Listed are 11 sheets that contain selenium together with their mean nearest-neighbour distance and band gap. The values were calculated in the unnamed plane-wave code with rVV10.

| crystal | form | mean nearest-neighbour distance (Å) | band gap (eV) |
|---|---|---|---|
| ReMoSeS3 | 3 layers | 2.438 | 0.0 |
| In2SnTe2Se2 | single layer | 2.903 | 0.0 |
| GeSb2Te3Se | 2 layers | 2.971 | 0.0 |
| SnPbTeSe2 | single layer | 2.882 | 0.0 |
| ZrHf2Se4S2 | 2 layers | 2.629 | 0.7 |
| Bi2Se3 | 2 layers | 2.823 | 0.9 |
| Bi4Se3S3 | 2 layers | 2.767 | 1.0 |
| ScSiSe3 | 2 layers | 2.402 | 1.2 |
| In2SeS | single layer | 2.631 | 1.4 |
| MgPSe3 | 3 layers | 2.345 | 1.9 |
| PbSeO3 | 3 layers | 1.880 | 2.8 |

In general, a larger mean nearest-neighbour distance goes together with a smaller band gap in this set, although the relation is not strict. Bi2Se3 and ReMoSeS3 illustrate that the relation is not strict: Bi2Se3 has the larger mean nearest-neighbour distance of the two (2.823 Å against 2.438 Å), yet the larger band gap (0.9 eV against 0.0 eV). Bi4Se3S3 and ZrHf2Se4S2 likewise depart from the tendency: Bi4Se3S3 has the larger mean nearest-neighbour distance (2.767 Å against 2.629 Å), but its band gap of 1.0 eV is larger than that of ZrHf2Se4S2, which is 0.7 eV.